Density, mean nearest-neighbour distance and minimum direct gap of crystals of space group R3m

The table below lists the density, mean nearest-neighbour distance and minimum direct gap of 13 crystals of space group R3m, all calculated with rVV10 in the unnamed code.

| crystal | density (g/cm³) | mean nearest-neighbour distance (Å) | minimum direct gap (eV) |
|---|---|---|---|
| Bi2Te3 | 7.260 | 3.15 | 0.174 |
| GeBi2Te2Se2 | 6.860 | 2.98 | 0.236 |
| ScGeSbTe4 | 5.697 | 2.97 | 0.190 |
| GeTe | 5.663 | 2.87 | 0.877 |
| GeBiSbSe4 | 6.136 | 2.86 | 0.424 |
| InBiSe3 | 6.604 | 2.85 | 0.744 |
| SnBiSbS4 | 5.293 | 2.82 | 0.490 |
| GeAs2Te2S2 | 5.178 | 2.73 | 0.432 |
| Sc2GeTe2S2 | 4.350 | 2.70 | 0.818 |
| Al2TeSe | 3.759 | 2.58 | 0.950 |
| Ga2TeSe | 5.037 | 2.55 | 0.343 |
| TiO2 | 3.816 | 2.02 | 1.198 |
| SeCO | 2.659 | 1.36 | 3.792 |

At one end of the range sits Bi2Te3, whose mean nearest-neighbour distance is 3.15 Å, and at the other end sits SeCO, with 1.36 Å. There is a general tendency for the density to be higher where the mean nearest-neighbour distance is larger. A counterexample is ScGeSbTe4, whose mean nearest-neighbour distance (2.97 Å) is larger than that of InBiSe3 (2.85 Å) but whose density (5.697 g/cm³) is lower than the value for InBiSe3 (6.604 g/cm³).

These calculations do not establish that all the crystals can be made, and some of them exist only on paper.